Bulk modulus, shear modulus, Poisson's ratio and maximum zone-centre phonon frequency without LO shift of crystals that contain germanium

The table lists the bulk modulus, shear modulus, Poisson's ratio and maximum zone-centre phonon frequency without LO shift of 11 crystals that contain germanium, calculated with r2SCAN in VASP.

```
crystal         structure  bulk modulus (GPa)  shear modulus (GPa)  Poisson's ratio  max. phonon at Γ, no LO shift (cm⁻¹)
CsGeI3   cubic perovskite               20.50                 12.8           0.2407                                    69
Li3Ge               Fm-3m               35.00                 25.0           0.2114                                   394
Ge3Sn               P-4m2               60.41                 42.0           0.2180                                   262
CdGeAs2             I-42d               61.34                 30.9           0.2846                                   262
SiGe2Sn             P-4m2               67.73                 47.0           0.2182                                   382
Si3Ge               P-4m2               92.10                 65.5           0.2126                                   494
Ge5C3               P-43m              136.86                107.5           0.1888                                   616
MgGeN2                R3m              147.47                 73.3           0.2867                                   837
MgGeN2               P3m1              148.96                 79.4           0.2737                                   834
GeC                  P3m1              188.56                161.7           0.1665                                   784
SiGeO4               Cmmm              283.04                183.4           0.2336                                   906
```

SiGeO4 has the highest maximum zone-centre phonon frequency without LO shift in the table, 906 cm⁻¹, and CsGeI3 the lowest, 69 cm⁻¹. A higher bulk modulus mostly goes with a higher maximum zone-centre phonon frequency without LO shift in this table. CdGeAs2 goes against this tendency. Its bulk modulus is higher than that of Li3Ge (61.34 GPa against 35.00 GPa), yet its maximum zone-centre phonon frequency without LO shift, 262 cm⁻¹, is lower than the 394 cm⁻¹ of Li3Ge.